**Computed minimum direct gaps for crystals of space group R3m**

Below are minimum direct gaps of 11 crystals of space group R3m, calculated with HSE06 using VASP 6.6.1. All structures had been relaxed with PBEsol before these runs. The mean atomic mass is not a computed result, it follows from the formula.

| crystal | mean atomic mass (u) | minimum direct gap (eV) |
|---|---|---|
| Ga3PO7 | 32.0 | 5.39 |
| Si6Ge | 34.4 | 2.07 |
| AlInCdO4 | 45.5 | 2.63 |
| AlGa4P5 | 46.1 | 2.71 |
| Mg2AsI | 62.6 | 1.47 |
| Mg2Cd2HgS5 | 63.4 | 1.95 |
| TiCdAs2 | 77.5 | 1.35 |
| Zn2TeSe | 84.3 | 1.58 |
| BaHfN2 | 86.0 | 3.28 |
| Tl3AsSe3 | 132.1 | 0.84 |
| AgAuI2 | 139.7 | 1.31 |

The minimum direct gap ranges from 0.84 eV for Tl3AsSe3 to 5.39 eV for Ga3PO7. A larger minimum direct gap usually goes with a lower mean atomic mass.

Compare BaHfN2 and Mg2AsI: the minimum direct gap of BaHfN2 is larger (3.28 eV against 1.47 eV), while its mean atomic mass is higher (86.0 u against 62.6 u). Averaged over the 3 crystals that contain arsenic, the minimum direct gap is 1.22 eV, against 2.61 eV for the rest.